Calculated formation energy, bulk modulus, minimum optical phonon frequency and elastic constant C33 for crystals that contain nitrogen

The table lists the formation energy, bulk modulus, minimum optical phonon frequency and elastic constant C33 of 9 crystals that contain nitrogen, calculated with PET-OMAD-S+D3(BJ) in UPET.

```
crystal             formation energy (eV/atom)  bulk modulus (GPa)  min. optical phonon at Γ (cm⁻¹)  C33 (GPa)
Sc2Al3GaN6 (P3m1)                       −1.485               232.8                           106.27      520.3
YAl4N5 (I4/m)                           −1.396               229.6                          −143.97      357.4
Sc2Ga3InN6 (P-3m1)                      −0.853               215.5                            76.95      412.4
YScAlN3 (P3m1)                          −1.766               202.4                           149.36      429.1
AlN (wurtzite)                          −1.555               202.3                           225.08      370.4
Hf2SiN4 (I-42d)                         −1.590               197.3                            97.90      341.8
LuInN2 (I4_1/amd)                       −0.852               188.7                           135.23      364.4
Sc2AlInN4 (P3m1)                        −1.257               147.8                            75.95      143.8
AlBAsN (P-6m2)                          −0.144                84.5                          −131.57       39.6
```

Of the crystals in the table, Sc2Al3GaN6 has the highest elastic constant C33 (520.3 GPa) and AlBAsN the lowest elastic constant C33 (39.6 GPa). The elastic constant C33 mostly increases together with the bulk modulus. The trend does not hold for YAl4N5 and YScAlN3. Although the bulk modulus of YAl4N5 is higher (229.6 GPa compared with 202.4 GPa), its elastic constant C33 is lower, at 357.4 GPa against 429.1 GPa. Negative entries in the table denote imaginary phonon frequencies, which indicate that the structure is not stable in this form.